For 18 crystals that contain nitrogen, the minimum direct gaps given below were calculated with LDA using SIESTA 5.4.2. The geometries come from an earlier relaxation with r2SCAN. The formula alone fixes the mean atomic mass, so this column is not a calculated result.

\begin{tabular}{lrrr}
\hline
crystal & structure & mean atomic mass (u) & minimum direct gap (eV) \\
\hline
ScGaN2 & R-3m & 35.67 & 1.142 \\
Sc4Al3N7 & R-3m & 25.63 & 1.544 \\
Ge2SiN4 & R3m & 32.77 & 1.802 \\
NbN & I4\_1md & 53.46 & 0.597 \\
Zr3N4 & R-3m & 47.10 & 1.040 \\
Ge2SiN4 & P2\_1/m & 32.77 & 3.075 \\
Sc2Al3B3N8 & Pm & 19.71 & 2.069 \\
Si3Ge3N8 & Imm2 & 29.59 & 1.972 \\
ScAl3Ga4N8 & Pm & 32.30 & 2.857 \\
ScAlInN3 & P3m1 & 38.13 & 1.126 \\
Y2ScIn3N6 & C2 & 54.27 & 1.253 \\
Sc3GaIn4N8 & P3m1 & 48.50 & 0.931 \\
AlGaInN3 & Imm2 & 42.26 & 1.094 \\
Si5GeN8 & Pm & 23.22 & 4.112 \\
Ca3BBr3N2 & R32 & 44.31 & 3.354 \\
ZnSiN2 & Pna2\_1 & 30.37 & 3.970 \\
CaCd2C3N6 & C2/m & 32.08 & 2.712 \\
Y6ScGaN8 & P2/m & 47.51 & 0.224 \\
\hline
\end{tabular}

Of all entries, Si5GeN8 has the largest minimum direct gap (4.112 eV) and Y6ScGaN8 has the smallest (0.224 eV). A higher mean atomic mass tends to go with a smaller minimum direct gap in this table.

Ca3BBr3N2 and Sc4Al3N7 go against this tendency: Ca3BBr3N2 has the higher mean atomic mass (44.31 u against 25.63 u), yet its minimum direct gap, 3.354 eV, is larger than that of Sc4Al3N7, 1.544 eV. Ge2SiN4 (P2_1/m) and Si3Ge3N8 also do not follow the rule. Judged by mean atomic mass, Ge2SiN4 (P2_1/m) ranks above Si3Ge3N8 (32.77 u against 29.59 u), whereas its minimum direct gap is larger than that of Si3Ge3N8, at 3.075 eV compared with 1.972 eV. Of the crystals listed, 5 contain silicon. Their mean minimum direct gap is 2.986 eV, compared with 1.534 eV for the others.